For this table we took 7 crystals of space group Pna2_1 and ran r2SCAN calculations in VASP 6.6.1 to get their band gaps. We did not relax the structures in these runs. That had been done beforehand with LDA. The mean atomic mass was simply worked out from each formula and was not part of the calculated results.

| crystal | band gap (eV) | mean atomic mass (u) |
|---|---|---|
| MgSiAs2 | 1.772 | 50.6 |
| MoO3 | 1.863 | 36.0 |
| MgSiP2 | 2.114 | 28.6 |
| ScInN2 | 2.531 | 46.9 |
| NaNbO3 | 3.146 | 32.8 |
| MgGeN2 | 3.547 | 31.2 |
| MgSiN2 | 4.936 | 20.1 |

As a tendency rather than a strict rule, the crystals with the larger band gaps had the lower mean atomic masses. An exception we marked was NaNbO3. Its band gap of 3.146 eV was larger than the 2.114 eV of MgSiP2, but its mean atomic mass of 32.8 u came out higher than the 28.6 u of MgSiP2. Down the group, MgSiN2 4.936 eV, MgSiP2 2.114 eV, MgSiAs2 1.772 eV, each step gave a smaller value of band gap than the one before.